The table lists effective electron mass and band gap for 7 crystals of space group Cm. All values were calculated with PBE in VASP.

```
crystal	electron mass (mₑ)	band gap (eV)
AlGa4As4P	0.05	0.72
AlGa2In2As2P3	0.06	0.66
Zn3TeSeS	0.10	0.97
Mg7HgSe2S6	0.25	1.86
K8Ag2Au2BiSb3	0.40	1.08
Y2Al3BN6	0.47	2.17
LuNb2AlO8	1.28	3.20
```

The effective electron mass is largest for LuNb2AlO8 (1.28 mₑ) and smallest for AlGa4As4P (0.05 mₑ). Crystals with a larger effective electron mass mostly have a larger band gap as well. AlGa2In2As2P3 and AlGa4As4P break the trend. The effective electron mass is larger for AlGa2In2As2P3 (0.06 mₑ) than for AlGa4As4P (0.05 mₑ). The band gap is smaller for AlGa2In2As2P3 (0.66 eV) than for AlGa4As4P (0.72 eV).